Calculated degree of spin polarisation near the Fermi level and density of states near the Fermi level for 14 crystals of space group R-3m. Method: PBEsol. Code: VASP 6.6.1.

```
crystal     degree of spin polarisation (%)  DOS within 0.2 eV of the Fermi level (states/eV per atom)
Li2MgMnPd4                              4.0                                                      0.250
ScMnC2                                 31.2                                                      0.494
LiNiO2                                 99.9                                                      0.590
CrAgO2                                 85.1                                                      0.593
ZrMn2Ru4Mo                             59.7                                                      0.717
AlGaFe3                                35.1                                                      0.720
FeAgO2                                 89.0                                                      0.850
Fe2SeO                                 43.2                                                      0.879
Fe2Ni3                                 49.6                                                      0.882
Al2Ru5                                  4.2                                                      0.915
Co3Cu4                                 63.0                                                      0.932
MnFeCo3Pt3                             39.9                                                      1.019
CoNiCu4                                55.2                                                      1.184
Ni                                     81.1                                                      1.794
```

In this table, density of states near the Fermi level does not track degree of spin polarisation near the Fermi level in any visible way.